The Young's modulus, density and bulk modulus of 7 crystals that contain nitrogen were calculated with PBE, using the unnamed plane-wave code, and are collected in the table.

| crystal | Young's modulus (GPa) | density (g/cm³) | bulk modulus (GPa) |
|---|---|---|---|
| K2CaIN (P4/mmm) | 34.16 | 2.734 | 20 |
| Ca6GaN5 (P6_3/mcm) | 74.94 | 2.982 | 71 |
| Sc3AlN4 (R-3m) | 353.57 | 4.215 | 208 |
| Sc8Al2GaInN12 (P-1) | 313.18 | 4.828 | 200 |
| Si4GePbN8 (Pm) | 187.42 | 4.941 | 155 |
| Y3In2N5 (R-3m) | 208.97 | 6.705 | 157 |
| Zr4C3N (Pm-3m) | 417.43 | 6.720 | 231 |

With 6.720 g/cm³, Zr4C3N shows the highest density of the crystals listed, whereas K2CaIN shows the lowest density, 2.734 g/cm³. For the majority of entries, a higher bulk modulus is accompanied by a higher density. Sc3AlN4 and Si4GePbN8 run counter to this trend. The bulk modulus is 208 GPa for Sc3AlN4 and 155 GPa for Si4GePbN8, whereas the density is 4.215 g/cm³ and 4.941 g/cm³, so that the density of Sc3AlN4 is lower despite its higher bulk modulus. Although the bulk modulus of Si4GePbN8 (155 GPa) is close to that of Y3In2N5 (157 GPa), the density is 4.941 g/cm³ for Si4GePbN8 and 6.705 g/cm³ for Y3In2N5.